Below are work function and density of states near the Fermi level for 10 films that contain cobalt. Every value comes from AM05 calculations done in SIESTA 5.4.2. Relaxation of the structures was done separately, with PBEsol, ahead of these runs.

| crystal | crystal structure | film | work function (eV) | DOS within 0.2 eV of the Fermi level (states/eV per atom) |
|---|---|---|---|---|
| MnCoNiPt(110) | – | 8 Å, Mn at the surface | 4.70 | 1.16 |
| CoCu(100) | C2/m | 8.1 Å | 4.78 | 0.96 |
| CoNi2Si3(010) | – | 10 Å, Co at the surface | 4.71 | 0.42 |
| CoSi2(111) | fluorite | 12.3 Å | 4.93 | 0.52 |
| CoCuSi2(010) | Pmc2_1 | 16.9 Å | 3.87 | 0.43 |
| FeCo3(001) | C2/c | 8.1 Å | 4.89 | 1.11 |
| CoMo(101) | P4/mmm | 8.5 Å | 4.67 | 1.25 |
| CoNiSi2(001) | P2_1 | 8.8 Å | 4.58 | 0.49 |
| CoGe(110) | CsCl type | 12.2 Å | 4.46 | 0.75 |
| CoNi(10-10) | R-3m | 5.6 Å | 4.32 | 1.42 |

Looking down the density of states near the Fermi level column, the values run from 0.42 states/eV per atom for CoNi2Si3(010) to 1.42 states/eV per atom for CoNi(10-10). Knowing the density of states near the Fermi level of a crystal here says little about its work function. Among the 4 crystals that contain silicon, the mean density of states near the Fermi level comes to 0.46 states/eV per atom, while the others have a mean of 1.11 states/eV per atom.